The following table holds 16 crystals of space group P-3m1 together with their elastic constant C11, shear modulus, elastic constant C13 and mean nearest-neighbour distance, all calculated by me with SevenNet-0 in SevenNet.

\begin{tabular}{lrrrr}
\hline
crystal & C11 (GPa) & shear modulus (GPa) & C13 (GPa) & mean nearest-neighbour distance (Å) \\
\hline
PdPtTe2 & 118 & 8.4 & 93 & 2.8127 \\
CoAu5Sn6 & 91 & 13.5 & 67 & 2.7782 \\
Y2S3 & 104 & 18.0 & 64 & 2.7196 \\
AlCoCu2 & 219 & 47.7 & 100 & 2.5658 \\
TaNbP2 & 207 & 45.7 & 167 & 2.5264 \\
VMnAs2 & 102 & 27.1 & 77 & 2.5170 \\
Nb4BTe2C & 214 & 52.0 & 100 & 2.4364 \\
Bi2O3 & 156 & 23.1 & 87 & 2.4149 \\
Zr2HfCN2 & 388 & 110.7 & 175 & 2.2856 \\
Hf2TiC3 & 441 & 143.6 & 168 & 2.2655 \\
Mg3SO2 & 177 & 53.2 & 38 & 2.2597 \\
HfTi2C3 & 427 & 141.1 & 180 & 2.2142 \\
TaMoN2 & 552 & 134.1 & 201 & 2.2125 \\
HfTiN2 & 417 & 118.4 & 187 & 2.1936 \\
Ti3CN2 & 488 & 154.4 & 212 & 2.1298 \\
VWN2 & 571 & 136.4 & 213 & 2.1175 \\
\hline
\end{tabular}

The mean nearest-neighbour distance is largest for PdPtTe2, with 2.8127 Å, and smallest for VWN2, with 2.1175 Å. The mean nearest-neighbour distance and the shear modulus tend to move in opposite directions: where the mean nearest-neighbour distance is larger, the shear modulus is mostly lower. One counterexample is Hf2TiC3 compared with HfTiN2. Its mean nearest-neighbour distance is larger (2.2655 Å versus 2.1936 Å), while its shear modulus is higher (143.6 GPa versus 118.4 GPa). Although Hf2TiC3 and Mg3SO2 have nearly equal mean nearest-neighbour distances, 2.2655 Å and 2.2597 Å, their shear moduli of 143.6 GPa and 53.2 GPa are clearly different.